### Elastic constant C44, transverse speed of sound, bulk modulus and longitudinal speed of sound computed for crystals of space group Pm-3m

Below are the elastic constant C44, transverse speed of sound, bulk modulus and longitudinal speed of sound of 13 crystals of space group Pm-3m. The calculations used PET-OMat-S as implemented in UPET.

```
crystal   C44 (GPa)  transverse speed of sound (km/s)  bulk modulus (GPa)  longitudinal speed of sound (km/s)
V4CN3         127.1                               5.1              302.63                                 9.2
Ti3NbN4       119.5                               4.9              269.54                                 8.8
Zr3WN4         73.4                               3.4              262.57                                 6.7
Hf3TiN4       114.8                               3.5              260.58                                 6.2
ZrRu3C        158.8                               4.1              249.05                                 6.9
TiTa3B4        91.0                               3.4              226.57                                 6.0
Hf3InN4        92.6                               3.1              221.02                                 5.6
NdB6           61.4                               4.5              165.45                                 7.8
Nb15In          9.9                               1.5              159.42                                 4.7
Mn3InC         54.5                               2.7              111.55                                 4.9
SrCd3O4        48.7                               2.7              108.01                                 5.0
Sc3GeSn        19.4                               2.9               62.90                                 5.1
CdSn3Te4       12.9                               1.8               39.64                                 3.3
```

There is a tendency for the longitudinal speed of sound to be higher when the bulk modulus is higher. The tendency does not hold for Hf3TiN4 and NdB6. Although Hf3TiN4 has a higher bulk modulus (260.58 GPa against 165.45 GPa), its longitudinal speed of sound of 6.2 km/s is lower than the 7.8 km/s of NdB6.

Also compare Nb15In with Sc3GeSn. Although the bulk modulus of Nb15In is higher (159.42 GPa versus 62.90 GPa), its longitudinal speed of sound is lower (4.7 km/s versus 5.1 km/s). V4CN3 has the highest bulk modulus in the table, 302.63 GPa, and CdSn3Te4 has the lowest bulk modulus, 39.64 GPa. Averaged over the 5 crystals that contain nitrogen, the bulk modulus is 263.27 GPa. For the rest it is 140.32 GPa.